Calculations with PBE in FLEUR MaX-R8.1 give the minimum direct gaps of the 10 crystals that contain tellurium listed in the table below. All crystal structures were first relaxed with a different method, namely rVV10, and then used in these calculations. Unlike the other columns, the mean atomic mass is not calculated but follows from the formula alone.

\begin{tabular}{lrrr}
\hline
crystal & structure & minimum direct gap (eV) & mean atomic mass (u) \\
\hline
GeTe & wurtzite & 1.231 & 100.1 \\
MoTe2 & P6\_3/mmc & 0.933 & 117.0 \\
GeSb4Te7 & P-3m1 & 0.156 & 121.1 \\
Sc2Ge2Te5 & P-3m1 & 0.836 & 97.0 \\
GeSnTe2 & Pmn2\_1 & 0.388 & 111.6 \\
GeBi2Te4 & R-3m & 0.550 & 143.0 \\
GeTe & rock salt & 0.504 & 100.1 \\
Ge2Sb2Te5 & P-3m1 & 0.372 & 114.1 \\
Y2Ge2Te5 & P-3m1 & 0.905 & 106.8 \\
WTe2 & P6\_3/mmc & 0.904 & 146.3 \\
\hline
\end{tabular}

The minimum direct gap spans a range from 0.156 eV for GeSb4Te7 up to 1.231 eV for GeTe (wurtzite). In this set of crystals, knowing the minimum direct gap tells us little about the mean atomic mass. The two show no clear connection. For Y2Ge2Te5 the minimum direct gap is 0.905 eV, for WTe2 it is 0.904 eV, hardly different. The mean atomic mass of the two, 106.8 u and 146.3 u, differs clearly.